### Summary of electron affinity, layer spacing and minimum direct gap across sheets that contain chlorine

The table lists electron affinity, layer spacing and minimum direct gap for 9 sheets that contain chlorine, calculated with rev-vdW-DF2 in VASP 6.6.1.

\begin{tabular}{lrrrr}
\hline
crystal & form & electron affinity (eV) & layer spacing (Å) & minimum direct gap (eV) \\
\hline
ZrNCl & 2 layers & 4.94 & 9.2232 & 2.13 \\
SnPbCl2O2 & 2 layers & 5.10 & 8.3630 & 2.47 \\
PbCl2 & parallel, Cl over Cl & 4.54 & 6.7371 & 3.33 \\
AgPb4ClO4 & 2 layers & 3.20 & 6.2873 & 2.57 \\
CdCl2 & 4 layers & 4.64 & 5.8728 & 3.48 \\
ZnCl2 & 2 layers & 3.70 & 5.8638 & 4.26 \\
MgCl2 & 4 layers & 2.62 & 5.8380 & 5.56 \\
BeCl2 & 3 layers & 1.93 & 5.7198 & 6.23 \\
CoIrCl6 & 2 layers & 5.52 & 5.6480 & 0.91 \\
\hline
\end{tabular}

The minimum direct gap spans 0.91 eV (CoIrCl6) to 6.23 eV (BeCl2). In most cases a larger minimum direct gap comes with a smaller electron affinity. The comparison between CdCl2 and AgPb4ClO4 breaks the pattern. The minimum direct gap is 3.48 eV for CdCl2 and 2.57 eV for AgPb4ClO4, but the electron affinity of CdCl2, 4.64 eV, is larger than the 3.20 eV found for AgPb4ClO4.